Table of surface energy and mean nearest-neighbour distance for films that contain lanthanum

This table collects our SevenNet-0 results for the surface energy and mean nearest-neighbour distance of 10 films that contain lanthanum. We run all calculations in SevenNet.

| crystal | crystal structure | film | surface energy (J/m²) | mean nearest-neighbour distance (Å) |
|---|---|---|---|---|
| LaNi2Si2(100) | I4/mmm | 4.1 Å | 1.10 | 2.3526 |
| LaY(11-20) | P3m1 | 3.7 Å | 0.62 | 3.5640 |
| LaNi2Si(11-20) | R-3m | 4.0 Å | 1.07 | 2.3756 |
| LaCu2(11-20) | P6/mmm | 4.3 Å | 1.03 | 2.6534 |
| LaNbSi2O8(100) | I-4m2 | 6.9 Å | 0.38 | 1.7345 |
| LaPd3(111) | Cu3Au type | 9.8 Å | 0.92 | 2.8901 |
| KLaTiO4(100) | P4/nmm | 3.8 Å | 0.60 | 2.0781 |
| LaBi(001) | rock salt | 10.0 Å | 0.42 | 3.2811 |
| LaIn3(111) | Cu3Au type | 11.1 Å | 0.54 | 3.2890 |
| La2MgTiO6(010) | P2_1/c | 8.5 Å | 0.97 | 2.0349 |

The mean nearest-neighbour distance ranges from 1.7345 Å for LaNbSi2O8(100) to 3.5640 Å for LaY(11-20). The surface energy does not follow the mean nearest-neighbour distance in any clear way in this set.